### Table of density and volume per atom for crystals of two elements

For 19 crystals of two elements, the density and volume per atom were calculated with vdW-DF-cx. The calculations were run in VASP 6.6.1, and the results are collected in the table. Mean atomic masses are taken from the formulas and are not results of the calculations.

```
crystal,density (g/cm³),mean atomic mass (u),volume per atom (Å³)
Au2Pb (cubic Laves),15.7,200.4,21.1
HgTe (zinc blende),7.8,164.1,35.1
In2Au (antifluorite),9.9,142.2,23.8
HgSe (zinc blende),7.9,139.8,29.4
CuPt (P4/nmm),16.1,129.3,13.4
Hf2N (P-6m2),13.2,123.7,15.5
FeI2 (CdI2 type),5.8,103.2,29.7
BeTe (zinc blende),5.0,68.3,22.5
TiSe (NiAs type),6.3,63.4,16.7
SnS2 (CdI2 type),4.4,60.9,22.9
TaF3 (ReO3 type),5.8,59.5,17.1
CsMg3 (Pmm2),2.3,51.5,36.4
RhO2 (fluorite),7.8,45.0,9.6
GaF (zinc blende),3.4,44.4,21.8
GeH (P-3m1),3.4,36.8,17.8
ScAl (CsCl type),3.2,36.0,18.9
TiO (P4/mmm),3.3,31.9,15.9
CaF2 (P4/mmm),3.2,26.0,13.7
SiO2 (P6_422),2.4,20.0,13.9
```

When the crystals are compared by mean atomic mass, those with the higher values are mostly found to have a higher density too. BeTe and RhO2 go against this. Although the mean atomic mass of BeTe (68.3 u) is higher than that of RhO2 (45.0 u), a lower density is obtained for BeTe: 5.0 g/cm³ against 7.8 g/cm³.

Why BeTe is the less dense of the two, despite its heavier atoms, is explained by the room they occupy. Its volume per atom is 22.5 Å³, compared with 9.6 Å³ for RhO2. Density is mean atomic mass over volume per atom, so the volume difference decides the result. Another exception is given by CsMg3 and TiO. The higher mean atomic mass is found for CsMg3 (51.5 u against 31.9 u), but its density of 2.3 g/cm³ is lower than the 3.3 g/cm³ of TiO. Although the atoms of CsMg3 are heavier on average, CsMg3 has the lower density. The explanation lies in the volume per atom, which is 36.4 Å³ for CsMg3 and 15.9 Å³ for TiO. Density being mass per volume, the extra room more than makes up for the higher mass. The highest density in the table is found for CuPt (16.1 g/cm³), the lowest for CsMg3 (2.3 g/cm³).